Using vdW-DF in SIESTA, I worked out the volume per atom and formation energy for 9 crystals of space group Amm2, and these calculated values make up the table below.

| crystal | volume per atom (Å³) | formation energy (eV/atom) |
|---|---|---|
| WMoO5 | 13.78 | -2.188 |
| ScNbPb2O6 | 14.86 | -2.505 |
| Ag2Au2TeSe | 27.70 | 0.072 |
| RuWO5 | 13.57 | -1.739 |
| Zr2HfTiSe8 | 28.99 | -1.258 |
| IrWO5 | 13.71 | -1.541 |
| TaWO5 | 14.09 | -2.613 |
| Zr2HfTiO8 | 11.62 | -3.515 |
| Na2Au2TeSe | 27.22 | -0.541 |

- Of the crystals in the table, Zr2HfTiSe8 has the largest volume per atom (28.99 Å³) and Zr2HfTiO8 has the smallest volume per atom (11.62 Å³).
- There is a general tendency for the volume per atom to be larger where the formation energy is higher.
- One exception concerns RuWO5 and TaWO5. The formation energy is higher for RuWO5 (-1.739 eV/atom) than for TaWO5 (-2.613 eV/atom), while the volume per atom of RuWO5, at 13.57 Å³, is smaller than that of TaWO5, at 14.09 Å³.
- If the table is split into the 3 crystals that contain selenium and the remainder, the mean volume per atom is 27.97 Å³ for the first group and 13.61 Å³ for the second.